### Results on lattice parameter a and density for crystals of the Cu3Au type

Calculations with PBE in VASP 6.6.1 have now been completed for 17 crystals of the Cu3Au type, and the table presents the resulting lattice parameter a and density. The mean atomic mass is given by the composition and is therefore independent of the calculations reported here.

| crystal | mean atomic mass (u) | a (Å) | density (g/cm³) |
|---|---|---|---|
| CaH3 | 10.8 | 3.41 | 1.8 |
| Cs3Al | 106.4 | 6.42 | 2.7 |
| CuP3 | 39.1 | 3.85 | 4.5 |
| BaZn3 | 83.4 | 4.81 | 5.1 |
| CdH3 | 28.9 | 3.24 | 5.6 |
| Zn3F | 53.8 | 3.95 | 5.8 |
| Zr3Si | 75.4 | 4.31 | 6.3 |
| Sb3S | 99.3 | 4.61 | 6.7 |
| CsTl3 | 186.5 | 5.41 | 7.8 |
| Ni3Si | 51.0 | 3.51 | 7.9 |
| Ag3B | 83.6 | 3.95 | 9.0 |
| Sm3Ta | 158.0 | 4.83 | 9.3 |
| PtTe3 | 144.5 | 4.62 | 9.7 |
| Ru3S | 83.8 | 3.80 | 10.2 |
| Ru3Se | 95.5 | 3.87 | 11.0 |
| BaTa3 | 170.0 | 4.47 | 12.6 |
| AgAu3 | 174.7 | 4.15 | 16.2 |

- Among all entries, the lattice parameter a is largest for Cs3Al, with 6.42 Å, and smallest for CdH3, with 3.24 Å.
- On the whole, lattice parameter a and mean atomic mass move in the same direction across the table, although individual crystals depart from this.
- One departure from the trend concerns BaZn3 and AgAu3. With a lattice parameter a of 4.81 Å, BaZn3 lies above AgAu3 at 4.15 Å, but its mean atomic mass, 83.4 u, is lower than that of AgAu3, 174.7 u.
- Another exception concerns Zr3Si and Ru3Se. With a lattice parameter a of 4.31 Å, Zr3Si exceeds Ru3Se (3.87 Å) in this respect, but its mean atomic mass (75.4 u) is lower than that of Ru3Se (95.5 u).
- BaZn3 and Sm3Ta show that a similar lattice parameter a need not imply a similar mean atomic mass: their lattice parameters a are 4.81 Å and 4.83 Å, their mean atomic masses 83.4 u and 158.0 u.